### Table of band gap, density and mean nearest-neighbour distance for crystals that contain oxygen

Listed here are 8 crystals that contain oxygen with their band gap, density and mean nearest-neighbour distance. These are calculated values, obtained with PBEsol in CP2K, not measurements.

| crystal | band gap (eV) | density (g/cm³) | mean nearest-neighbour distance (Å) |
|---|---|---|---|
| Bi4AsBrO4 (C2/m) | 0.0 | 8.956 | 2.481 |
| K2TaBiO6 (P4/mmm) | 0.0 | 6.704 | 2.181 |
| Cd3BiO8 (R-3m) | 0.0 | 5.363 | 2.164 |
| Sr4HfNb3O12 (P-1) | 0.0 | 6.290 | 2.141 |
| Hf2GeO6 (Immm) | 0.8 | 9.546 | 2.124 |
| ZrHfTi2O8 (Cm) | 2.7 | 5.371 | 1.948 |
| CrW3O12 (Pmmm) | 0.0 | 6.306 | 1.857 |
| HfTiSi2O8 (P3) | 4.2 | 2.656 | 1.669 |

As a rule, crystals with a larger mean nearest-neighbour distance have a smaller band gap, though the tendency is not strict. Hf2GeO6 and CrW3O12 show an exception. The mean nearest-neighbour distance is larger for Hf2GeO6 (2.124 Å, against 1.857 Å for CrW3O12), yet the band gap of Hf2GeO6 is larger: 0.8 eV against 0.0 eV. Of the crystals listed, Bi4AsBrO4 has the largest mean nearest-neighbour distance, at 2.481 Å, and HfTiSi2O8 has the smallest mean nearest-neighbour distance, at 1.669 Å.